Crystals that contain cobalt: volume per atom, longitudinal speed of sound and Poisson's ratio

The table below gives volume per atom, longitudinal speed of sound and Poisson's ratio for 13 crystals that contain cobalt, calculated with r2SCAN using VASP 6.6.1. The mean atomic mass in the table is not a result of the calculations. It follows directly from the formula.

| crystal | structure | volume per atom (Å³) | longitudinal speed of sound (km/s) | mean atomic mass (u) | Poisson's ratio |
|---|---|---|---|---|---|
| CoF2 | rutile | 11.52 | 6.01 | 32 | 0.3620 |
| FeCoRuGe | F-43m | 12.53 | 5.91 | 72 | 0.3350 |
| CoSiGe | P4/mmm | 13.52 | 6.08 | 53 | 0.3298 |
| VCo2Si2 | I4/mmm | 12.12 | 7.21 | 45 | 0.3152 |
| MnCo2Sb | Heusler | 13.32 | 5.72 | 74 | 0.2900 |
| MnCo2Ge | Heusler | 11.50 | 6.32 | 61 | 0.2841 |
| CdCo2Si | P4/mmm | 12.40 | 5.83 | 65 | 0.2825 |
| CoAs | Pnma | 13.09 | 5.86 | 67 | 0.2738 |
| Ti2Co3Ir3 | R-3m | 12.98 | 5.90 | 106 | 0.2702 |
| TiCo | CsCl type | 13.34 | 6.46 | 53 | 0.2690 |
| NbCoGe | half-Heusler | 15.17 | 6.46 | 75 | 0.2667 |
| Nb2Co2SiGe | P-4m2 | 14.89 | 6.87 | 67 | 0.2635 |
| Nb4Co4Si3Ge | P-43m | 14.75 | 7.09 | 64 | 0.2627 |

The highest Poisson's ratio here is that of CoF2, 0.3620, and the lowest is that of Nb4Co4Si3Ge, 0.2627. As a rule, the Poisson's ratio is lower where the volume per atom is larger. This is a tendency, not a strict law. FeCoRuGe and MnCo2Ge go against this tendency. FeCoRuGe has the larger volume per atom of the two (12.53 Å³ against 11.50 Å³), yet its Poisson's ratio (0.3350) is higher than that of MnCo2Ge (0.2841).